Elastic constant C33 and basal-plane Drude plasma energy across crystals that contain niobium

The table holds calculated elastic constant C33 and basal-plane Drude plasma energy for 9 crystals that contain niobium. All runs used PBEsol in the unnamed plane-wave code.

| crystal | structure | C33 (GPa) | basal-plane Drude plasma energy (eV) |
|---|---|---|---|
| HfTaNbN3 | I4mm | 623 | 9.93 |
| Nb2VCN2 | I4/mmm | 390 | 8.39 |
| ZrNb2CN2 | I4/mmm | 685 | 8.38 |
| TaNbRu2 | P4/mmm | 351 | 5.87 |
| Nb2Si | CdI2 type | 255 | 5.76 |
| TiNb2Ru3 | P4/mmm | 324 | 5.40 |
| NbAl3Ni2 | P4/mmm | 211 | 4.85 |
| TiNb2Ru3 | P-3m1 | 348 | 4.53 |
| ZrNbC | R3m | 275 | 4.32 |

Where the basal-plane Drude plasma energy is higher, the elastic constant C33 is usually higher too. Compare Nb2Si with TiNb2Ru3 (P-3m1): Nb2Si has the higher basal-plane Drude plasma energy (5.76 eV versus 4.53 eV), but an elastic constant C33 (255 GPa) that is lower than that of TiNb2Ru3 (P-3m1) (348 GPa). The crystals that contain nitrogen, 3 in number, average 566 GPa in elastic constant C33, while the rest average 294 GPa.